# Crystals of space group P4/nmm and their band gaps

We calculated the band gaps of 6 crystals of space group P4/nmm at the TPSS level with Quantum ESPRESSO. The values are listed in the table below. The crystal structures had previously been relaxed with PBE. Unlike the other columns, the mean atomic mass is obtained from the formula alone and not from the calculations.

```
crystal,mean atomic mass (u),band gap (eV)
ZrNiP2,52.97,0.0
ZrPdP2,64.90,0.0
BaHBr,72.75,3.4
BaO,76.66,3.1
BaBrF,78.74,5.0
BaBrCl,84.23,4.6
```

The mean atomic mass and the band gap are positively correlated in this set, in that a higher mean atomic mass usually goes together with a larger band gap. A comparison of BaO and BaHBr runs against this tendency. BaO has the higher mean atomic mass of the two (76.66 u against 72.75 u), while its band gap (3.1 eV) is smaller than that of BaHBr (3.4 eV). A mean band gap of 4.3 eV is found for the 3 crystals that contain bromine, and a mean of 1.0 eV for all others.